For 12 crystals that contain platinum, the formation energy and maximum atomic spin moment given here were computed with PBEsol, using the unnamed plane-wave code.

| crystal | formation energy (eV/atom) | max. spin moment of an atom (μB) |
|---|---|---|
| Co3Ni3Pt2 (C2/m) | -0.02 | 1.7 |
| CoCu2Pt2 (R3m) | -0.03 | 1.8 |
| CoNi6Pt (P4/mmm) | -0.02 | 1.8 |
| CoNiPt (P3m1) | 0.02 | 1.9 |
| Co2Ni2PdPt (P3m1) | 0.05 | 1.9 |
| Co2Ni2Pd3Pt (Amm2) | 0.02 | 1.9 |
| CrCoPt2O4 (P-1) | -1.13 | 2.2 |
| Fe5Ni4Pt (P4/mmm) | -0.05 | 2.6 |
| Fe3Ni4Pt (I4/mmm) | -0.08 | 2.8 |
| Fe2Ni4Pt3 (C2/m) | -0.13 | 2.9 |
| FeCoPt6 (P4mm) | -0.11 | 3.2 |
| EuAlGa2Pt (Imm2) | -0.79 | 6.7 |

Sorting the table by maximum atomic spin moment shows the formation energy changing in the opposite direction in most cases, if not in all. Not every pair follows it, however. For Co2Ni2PdPt the maximum atomic spin moment is 1.9 μB and for Co3Ni3Pt2 it is 1.7 μB, so Co2Ni2PdPt has the larger maximum atomic spin moment, but its formation energy of 0.05 eV/atom is higher than the -0.02 eV/atom found for Co3Ni3Pt2. At 0.05 eV/atom, the formation energy of Co2Ni2PdPt is the highest listed, whereas that of CrCoPt2O4, at -1.13 eV/atom, is the lowest. Not all of the crystals listed here are necessarily accessible in practice, since calculations of this kind do not settle that question, and some exist only on paper.